We start with a table of 7 crystals that contain zinc. Its columns show the mean nearest-neighbour distance and density of states near the Fermi level, each calculated with VASP at the r2SCAN level.

| crystal | structure | mean nearest-neighbour distance (Å) | DOS within 0.2 eV of the Fermi level (states/eV per atom) |
|---|---|---|---|
| ZnGa2GeO6 | P-6m2 | 1.88 | 0.06 |
| Mg2ZnCuO4 | P4/mmm | 2.10 | 0.17 |
| Zn2FeSi | Heusler | 2.60 | 0.57 |
| Zn5Te3Se2 | C2/m | 2.65 | 0.30 |
| ZnPbSe2 | P4mm | 2.66 | 0.19 |
| ZnAu | CsCl type | 2.73 | 0.22 |
| ScZn | CsCl type | 2.89 | 0.76 |

- There is a tendency here: the higher the density of states near the Fermi level, the larger the mean nearest-neighbour distance. It does not hold for every pair.
- Not every pair follows this. The mean nearest-neighbour distance of Zn2FeSi (2.60 Å) is smaller than that of ZnPbSe2 (2.66 Å), even though Zn2FeSi has a higher density of states near the Fermi level, 0.57 states/eV per atom against 0.19 states/eV per atom.
- The density of states near the Fermi level ranges from 0.06 states/eV per atom for ZnGa2GeO6 up to 0.76 states/eV per atom for ScZn.